The defect formation energy and maximum gap near the Fermi level of 6 point defects in crystals that contain bromine were calculated with LDA by means of GPAW 26.7.0. The values are reported in the table below.

| crystal | crystal structure | defect | defect formation energy (eV) | max. gap near the Fermi level (eV) |
|---|---|---|---|---|
| Cu2BrCl | P2_13 | Cu vacancy (next to 1 Br, 3 Cl and 1 Cu), cell of 31 atoms | -0.486 | 0.6 |
| Na2BrCl | R-3m | Cl-on-Br antisite, cell of 28 atoms | -0.327 | 4.2 |
| RbKIBr | R3m | Rb-on-K antisite, cell of 28 atoms | 0.005 | 3.7 |
| MgSn2Br6 | P-31m | Br vacancy, cell of 26 atoms | 2.829 | 1.0 |
| CsPbBr3 | I4/mcm | Pb vacancy, cell of 29 atoms | 2.982 | 2.1 |
| CsPb2Br5 | I4/mcm | Br vacancy (4-fold site), cell of 31 atoms | 3.489 | 2.4 |

For these crystals, knowledge of the defect formation energy gives no clear indication of the maximum gap near the Fermi level. The maximum gap near the Fermi level ranges from 0.6 eV for the Cu vacancy in Cu2BrCl to 4.2 eV for the Cl-on-Br antisite in Na2BrCl.